Calculations with r2SCAN, performed in VASP 6.6.1, provide the minimum direct gap, effective hole mass and effective electron mass of 9 crystals of four elements, which are shown in the table. Structural relaxation was done separately, with PBEsol, before the properties were calculated.

| crystal | minimum direct gap (eV) | hole mass (mₑ) | electron mass (mₑ) |
|---|---|---|---|
| ZrSn2PbO6 (Fm-3m) | 2.2 | 0.501 | 0.28 |
| Cd2Pb3SeS4 (R3m) | 1.0 | 0.324 | 0.21 |
| InSbTe2Se (Cm) | 0.6 | 0.428 | 0.22 |
| AlGa2InSb4 (Cm) | 0.4 | 0.096 | 0.06 |
| ZrTi2Pb3O9 (P4/mmm) | 2.0 | 0.453 | 0.78 |
| Y2SnPbO6 (R32) | 1.6 | 2.799 | 2.90 |
| MgCd3Se2S2 (Amm2) | 1.7 | 0.371 | 0.16 |
| Ba2SrTi3O9 (P4mm) | 2.6 | 1.255 | 0.64 |
| Hf2NiPtSn2 (R3m) | 1.3 | 0.492 | 0.80 |

The minimum direct gap ranges from 0.4 eV for AlGa2InSb4 to 2.6 eV for Ba2SrTi3O9. The minimum direct gap and the effective hole mass tend to rise together: most crystals with a larger minimum direct gap also have a larger effective hole mass. The comparison of ZrSn2PbO6 with Y2SnPbO6 runs against this pattern. Although ZrSn2PbO6 has a larger minimum direct gap (2.2 eV versus 1.6 eV), its effective hole mass of 0.501 mₑ is smaller than that of Y2SnPbO6 (2.799 mₑ). MgCd3Se2S2 and Hf2NiPtSn2 also do not follow the tendency. Of the two, MgCd3Se2S2 has the larger minimum direct gap, 1.7 eV against 1.3 eV. Its effective hole mass, however, is smaller, at 0.371 mₑ against 0.492 mₑ for Hf2NiPtSn2. Averaged over the 4 crystals that contain oxygen, the minimum direct gap is 2.1 eV. For the remaining crystals the mean is 1.0 eV.